Electron affinity, ionisation energy, band gap and surface energy in films with (100) faces that contain selenium

Here we collect the electron affinity, ionisation energy, band gap and surface energy of 11 films with (100) faces that contain selenium. The values come from calculations with PBEsol, run in GPAW 26.7.0.

| crystal | crystal structure | film | electron affinity (eV) | ionisation energy (eV) | band gap (eV) | surface energy (J/m²) |
|---|---|---|---|---|---|---|
| MgHg2SeS2(100) | I-4m2 | 8.4 Å | 4.6 | 5.7 | 1.1 | 0.33 |
| Sn2SeS(100) | Pmn2_1 | 8.2 Å | 4.2 | 5.1 | 1.0 | 0.40 |
| Cd3Te2Se(100) | I-4m2 | 4.5 Å | 3.6 | 5.4 | 1.8 | 0.25 |
| Pb6TeSe2S3(100) | C2/m | 12.8 Å | 3.7 | 4.5 | 0.8 | 0.37 |
| Zn3SeS2(100) | Imm2 | 7.7 Å | 3.7 | 5.9 | 2.3 | 0.48 |
| Sc2GeTe2Se2(100) | Imm2 | 5.6 Å | 4.2 | 4.7 | 0.5 | 0.22 |
| Cu2GeSe3(100) | Imm2 | 4.0 Å | 4.2 | 4.8 | 0.6 | 0.36 |
| Zn2HgSeS2(100) | Imm2 | 3.9 Å | 3.8 | 5.8 | 2.0 | 0.31 |
| GePbSeS(100) | Pmn2_1 | 4.0 Å | 3.7 | 4.8 | 1.1 | 0.25 |
| Bi2Se3(100) | Pnma | 17.5 Å | 4.3 | 5.3 | 0.9 | 0.15 |
| Cd2TeSe(100) | Pmn2_1 | 4.5 Å | 3.6 | 5.5 | 1.9 | 0.25 |

The band gap and the surface energy show no clear relation in this table. The mean surface energy is 0.36 J/m² for the 6 crystals that contain sulfur. It is 0.25 J/m² for the remaining ones. Zn3SeS2(100) has the highest surface energy in the table, 0.48 J/m². Bi2Se3(100) has the lowest, 0.15 J/m².